Using PySCF at the PBEsol+D3(BJ) level, we calculated the band gaps of 9 crystals of three elements. The values are listed below. Each crystal structure was first relaxed with LDA, and the calculations were then performed on the relaxed structures. Unlike the other columns, the mean atomic mass was not calculated. It is fixed by the formula of each crystal.

| crystal | structure | band gap (eV) | mean atomic mass (u) |
|---|---|---|---|
| Cd4Te3S | P-43m | 0.55 | 108.06 |
| InAlSb2 | R3m | 0.58 | 96.33 |
| Cd2TeS | P-4m2 | 0.45 | 96.12 |
| Cd4TeS3 | P-43m | 0.64 | 84.18 |
| AlInP2 | R3m | 1.25 | 50.94 |
| GeSnO4 | Pmn2_1 | 1.10 | 42.56 |
| Al3AsP2 | Imm2 | 1.31 | 36.30 |
| Al3InN4 | Pm-3m | 1.95 | 31.47 |
| SiGeO4 | Pmn2_1 | 3.05 | 27.45 |

- The band gap and the mean atomic mass broadly move in opposite directions. A crystal with a larger band gap will usually have a lower mean atomic mass, though not always.
- The trend does not hold everywhere. Compare Cd4Te3S and Cd2TeS, with a band gap of 0.55 eV and 0.45 eV respectively. Although Cd4Te3S has the larger band gap, its mean atomic mass of 108.06 u is higher than the 96.12 u found for Cd2TeS.
- Averaged over the 3 crystals that contain sulfur, the band gap is 0.55 eV. The remaining crystals average 1.54 eV.
- Of the crystals in the table, SiGeO4 has the largest band gap (3.05 eV) and Cd2TeS the smallest band gap (0.45 eV).